Below, 12 crystals of space group P1 are compared by their volume per atom and maximum atomic spin moment, each calculated with PBE+U as implemented in VASP.

| crystal | volume per atom (Å³) | max. spin moment of an atom (μB) |
|---|---|---|
| NaLuNi6O8 | 10.68 | 1.7 |
| Ba6V5PtO18 | 13.54 | 1.8 |
| V8TlO13 | 11.77 | 1.9 |
| Ca5V5O14 | 12.90 | 2.1 |
| Ba3Sr2V5O14 | 14.57 | 2.1 |
| Co2CuAs2O8 | 12.67 | 2.8 |
| BaV2Cr2O8 | 13.66 | 3.0 |
| Sr5Cr3Co2O14 | 13.42 | 3.1 |
| KCaCoF6 | 15.88 | 3.3 |
| Cr8Fe3NiO16 | 11.05 | 3.7 |
| V4Fe2O9F3 | 11.09 | 4.3 |
| Li6Mn5O10 | 10.34 | 4.6 |

We find no consistent pattern linking the volume per atom to the maximum atomic spin moment in this table. The volume per atom spans from 10.34 Å³ for Li6Mn5O10 up to 15.88 Å³ for KCaCoF6. On average, the volume per atom comes to 13.99 Å³ for the 3 crystals that contain cobalt and to 12.18 Å³ for the others. Ba6V5PtO18 and Sr5Cr3Co2O14 have nearly the same volume per atom (13.54 Å³ and 13.42 Å³), yet their maximum atomic spin moment values differ clearly, at 1.8 μB and 3.1 μB.